# A table of volume per atom and formation energy for crystals that contain lithium

What this table holds is the volume per atom and formation energy of 14 crystals that contain lithium. None of it is measured: every value comes from PBEsol calculations run in Quantum ESPRESSO.

| crystal | structure | volume per atom (Å³) | formation energy (eV/atom) |
|---|---|---|---|
| Li3La | Fm-3m | 25.43 | 0.2254 |
| LiAgSe3C | Cc | 20.57 | 0.0126 |
| LiMg7 | Im-3m | 21.93 | 0.0008 |
| LiC6 | P6/mmm | 8.35 | -0.0549 |
| CaLiAlAu | F-43m | 18.07 | -0.4064 |
| Li2NbOsS6 | R-3 | 17.07 | -0.6656 |
| LiMgPtSn | F-43m | 16.47 | -0.6839 |
| Li6Br3N | Fm-3m | 17.51 | -1.1419 |
| LiAg2F4 | spinel | 13.63 | -1.4754 |
| Li2SbAsO6 | R-3 | 10.60 | -1.6630 |
| Li2CO3 | P6_3/mcm | 8.05 | -1.9246 |
| LiTa2AuO6 | R3 | 11.41 | -2.2329 |
| LiCrF3 | P2_13 | 11.05 | -2.4144 |
| LiMnF3 | P2_13 | 11.32 | -2.5205 |

Of all the crystals here, the volume per atom is largest for Li3La (25.43 Å³) and smallest for Li2CO3 (8.05 Å³). There is a tendency here: where the formation energy is higher, the volume per atom is usually larger too. An exception is LiC6: its formation energy is higher than that of LiAg2F4 (-0.0549 eV/atom against -1.4754 eV/atom), yet its volume per atom is smaller (8.35 Å³ against 13.63 Å³). Of the crystals here, 3 contain oxygen. Their mean volume per atom is 10.02 Å³, against 16.49 Å³ for the others. Some of these crystals exist only on paper, and calculations of this kind don't show whether all of them can be made.